**The Poisson's ratio and Fermi velocity of crystals of two elements from calculation**

Every value in the table below is a calculated one: VASP 6.6.1 was used with LDA to obtain the Poisson's ratio and Fermi velocity of 12 crystals of two elements.

| crystal | structure | Poisson's ratio | mean Fermi velocity (×10⁵ m/s) |
|---|---|---|---|
| Al3Cu | Cu3Au type | 0.33 | 12.22 |
| WP | WC type | 0.26 | 6.95 |
| CeTe | rock salt | 0.31 | 1.03 |
| Ag3Hg | Cu3Au type | 0.39 | 13.30 |
| GeSn | rock salt | 0.36 | 13.49 |
| In2Cd | antifluorite | 0.44 | 13.35 |
| PdSn2 | fluorite | 0.39 | 9.72 |
| AlAg | WC type | 0.35 | 9.87 |
| CoRh | Pmmn | 0.30 | 2.70 |
| RhW | WC type | 0.34 | 5.09 |
| YH2 | fluorite | 0.26 | 6.28 |
| CdAg | P4/mmm | 0.40 | 14.66 |

As a rule, though not without exceptions, the crystals whose Poisson's ratio is higher also have a higher Fermi velocity. Not every pair follows this pattern. Compare CeTe and WP: CeTe has the higher Poisson's ratio, 0.31 to 0.26, and still its Fermi velocity, 1.03 ×10⁵ m/s, is lower than the 6.95 ×10⁵ m/s of WP. We see a further exception when PdSn2 is compared with Al3Cu. Here PdSn2 has the higher Poisson's ratio, 0.39 against 0.33 for Al3Cu. Its Fermi velocity, however, is lower: 9.72 ×10⁵ m/s for PdSn2 and 12.22 ×10⁵ m/s for Al3Cu.